The table lists the volume per atom, density and effective electron mass of 14 crystals that contain cadmium. All values were calculated with LDA in SIESTA.

```
crystal              structure  volume per atom (Å³)  density (g/cm³)  electron mass (mₑ)
MgZn2CdSn2O8              C2/m                 11.82             6.35               0.195
CdZnS2                    P3m1                 21.44             4.68               0.144
Sc2Cd3O6                   R3m                 13.73             5.75               0.269
MnZnCdS3                  Imm2                 21.10             4.31               3.374
Zn3CdO4                  P-43m                 12.38             6.25               0.094
ZnCd2HgS4                   Pc                 22.84             5.63               0.094
MgCdS2                    P3m1                 23.02             3.62               0.181
CdGe2SnO7                   C2                 12.66             5.82               0.241
Cd4Te3Se                 P-43m                 31.09             6.08               0.050
CsCdF3        cubic perovskite                 16.91             5.94               0.383
ZnCd2HgS4                   Pm                 22.88             5.62               0.091
MgCd2Se3                 I-4m2                 26.93             4.99               0.103
ZnCdWMoO8                   P2                 11.27             7.19               1.843
ZnCdTe2                  P-4m2                 30.64             5.87               0.068
```

The effective electron mass ranges from 0.050 mₑ for Cd4Te3Se to 3.374 mₑ for MnZnCdS3. Crystals with a larger volume per atom mostly have a smaller effective electron mass. The tendency has exceptions.

Compare MnZnCdS3 with MgZn2CdSn2O8. The volume per atom of MnZnCdS3 is larger, at 21.10 Å³ versus 11.82 Å³. Its effective electron mass, at 3.374 mₑ versus 0.195 mₑ, is larger all the same. One more exception comes from MgCdS2 and Zn3CdO4. Although the volume per atom of MgCdS2 is larger at 23.02 Å³, compared with 12.38 Å³ for Zn3CdO4, the effective electron mass of MgCdS2 is larger at 0.181 mₑ, compared with 0.094 mₑ for Zn3CdO4. The volume per atom hardly separates CdZnS2 (21.44 Å³) from MnZnCdS3 (21.10 Å³). The effective electron mass does, with 0.144 mₑ against 3.374 mₑ.